**Outward shift of the neighbours and maximum shift of a host atom across point defects in crystals that contain selenium**

Below are the outward shift of the neighbours and maximum shift of a host atom of 15 point defects in crystals that contain selenium. None of these numbers are measured. They come from PBE+D3(BJ) calculations done in GPAW 26.7.0.

| crystal | crystal structure | defect | mean outward shift of neighbours (Å) | max. shift of a host atom (Å) |
|---|---|---|---|---|
| Ga2In2Se3S | P3m1 | In vacancy (site 2 of 2), cell of 31 atoms | -0.803 | 1.3 |
| GaSe | R3m | Se vacancy (site 1 of 2), −1.5% biaxial strain in the (0001) plane, cell of 27 atoms | -0.332 | 0.4 |
| Ga2TeSe | P-6m2 | Te vacancy, cell of 31 atoms | -0.312 | 0.3 |
| W2SeS3 | P3m1 | S vacancy (site 1 of 3), cell of 23 atoms | -0.043 | 0.0 |
| Hf2TeSe2S | P3m1 | Se-on-Te antisite, cell of 24 atoms | -0.041 | 0.0 |
| WSeS | Cm | W vacancy (next to 1 S and 5 Se), cell of 23 atoms | -0.026 | 0.5 |
| Ga3InSe2S2 | P3m1 | S-on-Se antisite (next to 3 In), cell of 32 atoms | -0.015 | 0.0 |
| W4Se3S5 | Cm | W vacancy (site 1 of 4), cell of 23 atoms | -0.005 | 0.4 |
| TiSn3Se8 | P2/m | Sn vacancy (site 1 of 2), cell of 23 atoms | 0.023 | 0.6 |
| Mo2SeS3 | P-3m1 | Se-on-S antisite (site 2 of 3), cell of 36 atoms | 0.038 | 0.0 |
| WMoSeS3 | P3m1 | S-on-Mo antisite (next to 6 S), cell of 36 atoms | 0.056 | 0.1 |
| Nb2TeSeS2 | P3m1 | S vacancy (site 1 of 2), cell of 23 atoms | 0.159 | 0.5 |
| GaInSe2 | P-6m2 | Se-on-Ga antisite, cell of 32 atoms | 0.225 | 1.0 |
| Ti2SeS3 | P3m1 | Se vacancy, cell of 23 atoms | 0.244 | 0.8 |
| Al2SeS | P-6m2 | Al-on-S antisite, cell of 32 atoms | 0.360 | 0.4 |

The Al-on-S antisite in Al2SeS has the largest outward shift of the neighbours, at 0.360 Å, while the In vacancy in Ga2In2Se3S has the smallest, at -0.803 Å. The maximum shift of a host atom does not say much about the outward shift of the neighbours here. The two do not follow any clear pattern. The 5 crystals that contain gallium have a mean outward shift of the neighbours of -0.247 Å, while the rest average 0.076 Å.